Here we compare 10 crystals of space group Fm-3m in terms of their mean nearest-neighbour distances. The values were computed with PET-OMAD-S, using UPET. Unlike the other columns, the mean atomic mass is not calculated but read off from the formula.

```
crystal     mean atomic mass (u)  mean nearest-neighbour distance (Å)
V3Al                          45                               2.5939
SrCaSn2O6                     46                               2.1870
K2TaCl6                       52                               2.6282
Ba2TiPbO6                     63                               2.1714
Cs2NaScBr6                    81                               2.9007
LiAg3                         83                               2.7568
In3Sb                        117                               3.2368
LaI3                         130                               3.5384
Au3Ge                        166                               2.8276
TaAu3                        193                               2.7976
```

The mean nearest-neighbour distance and the mean atomic mass broadly go together: where the mean nearest-neighbour distance is larger, the mean atomic mass is usually higher as well. Compare In3Sb with TaAu3. Although In3Sb has the larger mean nearest-neighbour distance (3.2368 Å versus 2.7976 Å), its mean atomic mass of 117 u is lower than that of TaAu3, which is 193 u. Compare LiAg3 and TaAu3: the mean nearest-neighbour distance is 2.7568 Å and 2.7976 Å, nearly identical, whereas the mean atomic mass is 83 u and 193 u. The mean nearest-neighbour distance is largest for LaI3 (3.5384 Å) and smallest for Ba2TiPbO6 (2.1714 Å). It should be kept in mind that some of these crystals exist only on paper. The calculations do not show whether each of them can actually be made.